### Minimum direct gap and volume per atom of crystals of two elements

Values of minimum direct gap and volume per atom for 12 crystals of two elements are given below. They were calculated with VASP at the PBE+rVV10L level. The atomic mass column is taken from the formula. It was not calculated.

| crystal | mean atomic mass (u) | minimum direct gap (eV) | volume per atom (Å³) |
|---|---|---|---|
| Sn3N4 (I-43d) | 58.9 | 0.3 | 14.95 |
| Si5Ge3 (P3m1) | 44.8 | 0.3 | 21.49 |
| InP (wurtzite) | 72.9 | 0.5 | 26.07 |
| MoS2 (R3m) | 53.4 | 1.7 | 18.16 |
| TiO2 (fluorite) | 26.6 | 1.8 | 9.34 |
| SrTe (rock salt) | 107.6 | 2.4 | 37.24 |
| SiC (P6_3mc) | 20.0 | 3.3 | 10.45 |
| ZrO2 (P2_1/c) | 41.1 | 3.6 | 11.91 |
| HfO2 (fluorite) | 70.2 | 3.8 | 10.80 |
| MgBr2 (CdI2 type) | 61.4 | 4.3 | 27.44 |
| BN (P-6m2) | 12.4 | 4.5 | 9.24 |
| BN (Fmm2) | 12.4 | 4.5 | 9.36 |

In most cases, the crystal with the higher mean atomic mass also has the larger volume per atom. The tendency does not hold for HfO2 and Si5Ge3. Here HfO2 has the higher mean atomic mass, 70.2 u against 44.8 u, but a smaller volume per atom, 10.80 Å³ against 21.49 Å³.